### Crystals that contain germanium and their calculated density, longitudinal speed of sound, Young's modulus and Debye temperature

The density, longitudinal speed of sound, Young's modulus and Debye temperature given below for 7 crystals that contain germanium come from calculations with HSE06 in VASP 6.6.1.

| crystal | density (g/cm³) | longitudinal speed of sound (km/s) | Young's modulus (GPa) | elastic Debye temperature (K) |
|---|---|---|---|---|
| Mg2Ge2SbAs2P (C2) | 4.06 | 4.88 | 73.4 | 299.09 |
| Cd2SiGeP4 (I-4) | 4.28 | 5.61 | 106.6 | 370.87 |
| MgGeSbAs (I2_12_12_1) | 4.39 | 4.40 | 65.1 | 263.00 |
| CdGeP2 (I-42d) | 4.57 | 5.30 | 102.1 | 348.19 |
| Zr2SiGeO8 (I-4m2) | 5.03 | 8.37 | 257.4 | 656.18 |
| ZrHfSiGeO8 (I-4m2) | 6.17 | 7.67 | 267.3 | 606.58 |
| Nb4Co4Si3Ge (P-43m) | 7.31 | 7.20 | 308.9 | 555.96 |

The density and the Young's modulus broadly rise together: a higher density usually comes with a higher Young's modulus. MgGeSbAs and Mg2Ge2SbAs2P run against this tendency. Although the density of MgGeSbAs is higher, 4.39 g/cm³ as against 4.06 g/cm³, its Young's modulus (65.1 GPa) is lower than that of Mg2Ge2SbAs2P (73.4 GPa). Of all the crystals listed, Nb4Co4Si3Ge has the highest density (7.31 g/cm³) and Mg2Ge2SbAs2P the lowest (4.06 g/cm³). The mean density is 4.30 g/cm³ among the 3 crystals that contain phosphorus and 5.72 g/cm³ among those that do not.